### Mean nearest-neighbour distance and density of crystals of space group Amm2 that contain arsenic

Calculations with r2SCAN in VASP supplied the mean nearest-neighbour distance and density shown for the 16 crystals of space group Amm2 that contain arsenic in this table.

<table>
<tr><th>crystal</th><th>mean nearest-neighbour distance (Å)</th><th>density (g/cm³)</th></tr>
<tr><td>Hf2Ni8As3P</td><td>2.34</td><td>10.1</td></tr>
<tr><td>Cu8SbAs3</td><td>2.49</td><td>8.1</td></tr>
<tr><td>Ga3InAsN3</td><td>2.03</td><td>6.1</td></tr>
<tr><td>Ga3InSb3As</td><td>2.62</td><td>5.5</td></tr>
<tr><td>ZnSnAs2</td><td>2.50</td><td>5.5</td></tr>
<tr><td>Al2In4B2Sb7As</td><td>2.48</td><td>5.4</td></tr>
<tr><td>In4As3P</td><td>2.60</td><td>5.3</td></tr>
<tr><td>Al2InBSb2As2</td><td>2.40</td><td>4.8</td></tr>
<tr><td>Ga3InAsP3</td><td>2.39</td><td>4.6</td></tr>
<tr><td>Al3BSb2As2</td><td>2.38</td><td>4.3</td></tr>
<tr><td>Al8Sb6AsP</td><td>2.55</td><td>4.0</td></tr>
<tr><td>Al2In2AsP3</td><td>2.44</td><td>4.0</td></tr>
<tr><td>B4AsP2N</td><td>1.80</td><td>3.7</td></tr>
<tr><td>Al3InAs2P2</td><td>2.42</td><td>3.7</td></tr>
<tr><td>SrCa3Zn2As4</td><td>2.56</td><td>3.6</td></tr>
<tr><td>K4Ag2AsP</td><td>2.92</td><td>3.4</td></tr>
</table>

- The highest density in the set belongs to Hf2Ni8As3P (10.1 g/cm³), and the lowest belongs to K4Ag2AsP (3.4 g/cm³).
- No consistent pattern links the density to the mean nearest-neighbour distance among these crystals.
- The crystals Hf2Ni8As3P and Al3BSb2As2 have nearly the same mean nearest-neighbour distance, 2.34 Å and 2.38 Å, but their density differs clearly, at 10.1 g/cm³ and 4.3 g/cm³.

Calculations of this kind do not show whether all of these crystals can actually be made, and some of them exist only on paper.